# Point defects in crystals that contain silver: distance to the site's neighbours and change in volume per atom

We list below the distance to the site's neighbours and change in volume per atom of 14 point defects in crystals that contain silver. None of these numbers is measured: all come from r2SCAN calculations run in VASP 6.6.1.

| crystal | crystal structure | defect | mean distance to neighbours (Å) | change in volume (%) |
|---|---|---|---|---|
| Ag3SeNO3 | R3c | P-doped, cell of 32 atoms | 1.57 | -2.511 |
| Mg2Cd3Ag3 | P-6m2 | Au-doped, cell of 24 atoms | 2.95 | -1.102 |
| Ag3Hg | Cu3Au type | Al-doped, cell of 32 atoms | 2.89 | -0.940 |
| AlGaAg2Te4 | I-4 | Zn-doped, cell of 32 atoms | 2.64 | -0.415 |
| SrAg2 | Imma | 12.5% La | 3.55 | -0.379 |
| Ag | fcc | W-doped, cell of 27 atoms | 2.88 | -0.200 |
| VAg3Te4 | P-43m | 12.5% Bi | 2.78 | -0.047 |
| AlAg | Pm | Ga-doped, cell of 32 atoms | 2.85 | 0.140 |
| Mg4CdAg5 | P4/mmm | 6.25% In | 2.90 | 0.365 |
| Al3Cu4Ag3 | P3m1 | 6.25% Pt | 2.75 | 0.623 |
| Ag2CO3 | P2_1/m | Si-doped, cell of 36 atoms | 1.61 | 1.581 |
| CuAg | P4/nmm | 6.25% Cd | 2.77 | 2.050 |
| CsKScAgCl6 | F-43m | Hg-doped, cell of 40 atoms | 2.79 | 2.441 |
| InAg3 | C2/m | 25% Pb | 3.18 | 3.237 |

Of all the crystals in the table, InAg3 with 25% Pb has the largest change in volume per atom, 3.237 %, and P-doped Ag3SeNO3 the smallest, -2.511 %. We find no clear connection between the distance to the site's neighbours and the change in volume per atom of these crystals. With distances to the site's neighbours of 2.78 Å and 2.79 Å, VAg3Te4 with 12.5% Bi and Hg-doped CsKScAgCl6 are almost alike in this respect, yet the change in volume per atom is -0.047 % for the one and 2.441 % for the other.